Crystals of space group Cmmm that contain oxygen, calculated lattice parameter c and density

The table lists the lattice parameter c and density of 10 crystals of space group Cmmm that contain oxygen, calculated with WC in GPAW.

| crystal | c (Å) | density (g/cm³) |
|---|---|---|
| Ta2O5 | 3.868 | 7.57 |
| YTaO4 | 3.212 | 7.04 |
| HfSnO4 | 3.200 | 8.09 |
| LuTaO4 | 3.186 | 9.10 |
| ScTaO4 | 3.111 | 6.79 |
| ScAsO4 | 2.961 | 4.79 |
| SnSiO4 | 2.958 | 5.86 |
| ScPO4 | 2.803 | 4.05 |
| SiGeO4 | 2.795 | 5.24 |
| TiSiO4 | 2.793 | 4.22 |

- As a rule, a higher density goes with a larger lattice parameter c, though not in every case.
- LuTaO4 goes against this: its density is higher than that of Ta2O5 (9.10 g/cm³ against 7.57 g/cm³), yet its lattice parameter c is smaller (3.186 Å against 3.868 Å).
- The largest lattice parameter c in the table belongs to Ta2O5 (3.868 Å), the smallest to TiSiO4 (2.793 Å).